For 10 crystals that contain germanium, the volume per atom, Poisson's ratio and band gap were computed at the AM05 level with VASP. The results are collected in the table.

```json
[
  {"crystal": "GeSn (zinc blende)", "volume per atom (Å³)": 28.94, "Poisson's ratio": 0.25, "band gap (eV)": 0.00},
  {"crystal": "SiGe7 (P-43m)", "volume per atom (Å³)": 22.76, "Poisson's ratio": 0.21, "band gap (eV)": 0.18},
  {"crystal": "Si3Ge5 (P-43m)", "volume per atom (Å³)": 21.91, "Poisson's ratio": 0.21, "band gap (eV)": 0.31},
  {"crystal": "ZrPdGe (half-Heusler)", "volume per atom (Å³)": 18.79, "Poisson's ratio": 0.32, "band gap (eV)": 0.69},
  {"crystal": "HfPdGe (half-Heusler)", "volume per atom (Å³)": 18.47, "Poisson's ratio": 0.32, "band gap (eV)": 0.61},
  {"crystal": "TiPdGe (half-Heusler)", "volume per atom (Å³)": 16.93, "Poisson's ratio": 0.34, "band gap (eV)": 0.71},
  {"crystal": "RuGe (CsCl type)", "volume per atom (Å³)": 13.47, "Poisson's ratio": 0.34, "band gap (eV)": 0.00},
  {"crystal": "LiPd2Ge (Heusler)", "volume per atom (Å³)": 13.43, "Poisson's ratio": 0.39, "band gap (eV)": 0.00},
  {"crystal": "AlRu2Ge (P4/mmm)", "volume per atom (Å³)": 13.16, "Poisson's ratio": 0.29, "band gap (eV)": 0.00},
  {"crystal": "HfGeO4 (I-4m2)", "volume per atom (Å³)": 12.36, "Poisson's ratio": 0.35, "band gap (eV)": 2.98}
]
```

For the 4 crystals that contain palladium, the Poisson's ratio averages 0.34, whereas the remaining crystals average 0.28. Where the Poisson's ratio is higher, the volume per atom is, as a rule, smaller. This tendency is not followed by TiPdGe and AlRu2Ge. Although TiPdGe has the higher Poisson's ratio (0.34 against 0.29), its volume per atom is larger (16.93 Å³ against 13.16 Å³).